### Degree of spin polarisation near the Fermi level, maximum atomic spin moment and density of states near the Fermi level of crystals that contain vanadium

Logged here are 7 crystals that contain vanadium with their degree of spin polarisation near the Fermi level, maximum atomic spin moment and density of states near the Fermi level, computed at the LDA level using GPAW. The crystal structures had been relaxed beforehand with rVV10.

| crystal | structure | degree of spin polarisation (%) | max. spin moment of an atom (μB) | DOS within 0.2 eV of the Fermi level (states/eV per atom) |
|---|---|---|---|---|
| TiVS4 | P-3m1 | 12.0 | 0.72 | 0.44 |
| TiVP2Te6 | C2 | 33.7 | 1.79 | 0.61 |
| ZrVS4 | P-3m1 | 85.5 | 1.08 | 0.38 |
| HfVS4 | P-3m1 | 87.8 | 1.06 | 0.35 |
| VSnS4 | P-3m1 | 89.5 | 1.08 | 0.42 |
| V2Ge2Te5 | P-3m1 | 95.9 | 1.97 | 0.91 |
| ScVBr6 | P-31m | 100.0 | 1.76 | 0.78 |

Of the crystals listed, V2Ge2Te5 has the largest maximum atomic spin moment, at 1.97 μB, whilst TiVS4 has the smallest, at 0.72 μB. Density of states near the Fermi level and maximum atomic spin moment broadly go together here: a higher density of states near the Fermi level usually comes with a larger maximum atomic spin moment. Compare TiVS4 and ZrVS4. Although TiVS4 has the higher density of states near the Fermi level (0.44 states/eV per atom, with 0.38 states/eV per atom for ZrVS4), its maximum atomic spin moment is smaller, at 0.72 μB against 1.08 μB. Of the crystals listed, 4 contain sulfur. Their mean maximum atomic spin moment is 0.99 μB, whilst the others come to 1.84 μB. In the series TiVS4 0.72 μB, ZrVS4 1.08 μB, HfVS4 1.06 μB, only one element is swapped for the next one down its group, and the maximum atomic spin moment does not move in one direction all the way.